# A table of volume per atom and density for crystals that contain titanium

Using VASP 6.6.1 with PBE, the volume per atom and density were calculated for 9 crystals that contain titanium. The table below shows what came out. The mean atomic mass is given for reference. It follows from the formula and is not something the calculations produce.

<table>
<tr><th>crystal</th><th>structure</th><th>mean atomic mass (u)</th><th>volume per atom (Å³)</th><th>density (g/cm³)</th></tr>
<tr><td>TiC3</td><td>P4/mmm</td><td>21.0</td><td>16.7</td><td>2.09</td></tr>
<tr><td>Ti2C5</td><td>P6/mmm</td><td>22.3</td><td>10.3</td><td>3.58</td></tr>
<tr><td>TiO2</td><td>Cm</td><td>26.6</td><td>18.1</td><td>2.45</td></tr>
<tr><td>Ti3O4</td><td>P6/mmm</td><td>29.7</td><td>13.8</td><td>3.58</td></tr>
<tr><td>HfTi2S4</td><td>P-3m1</td><td>57.5</td><td>19.1</td><td>4.99</td></tr>
<tr><td>PbTiO3</td><td>cubic perovskite</td><td>60.6</td><td>12.5</td><td>8.06</td></tr>
<tr><td>Ti2TeS</td><td>P-6m2</td><td>63.8</td><td>22.9</td><td>4.64</td></tr>
<tr><td>TiHg3Sb2</td><td>P4mm</td><td>148.9</td><td>27.5</td><td>8.98</td></tr>
<tr><td>TiW3</td><td>P6/mmm</td><td>149.8</td><td>20.6</td><td>12.09</td></tr>
</table>

The crystal with the largest volume per atom is TiHg3Sb2 (27.5 Å³), and the one with the smallest volume per atom is Ti2C5 (10.3 Å³). Comparing any two crystals in the table, the one with the larger volume per atom will usually have the higher mean atomic mass too. This is a general pattern rather than a rule without exceptions. TiO2 does not follow this pattern. Its volume per atom of 18.1 Å³ is larger than the 12.5 Å³ of PbTiO3, yet its mean atomic mass, 26.6 u, is lower than that of PbTiO3 (60.6 u). Taking the mean volume per atom over the 3 crystals that contain oxygen gives 14.8 Å³. For the remaining crystals, the mean is 19.5 Å³.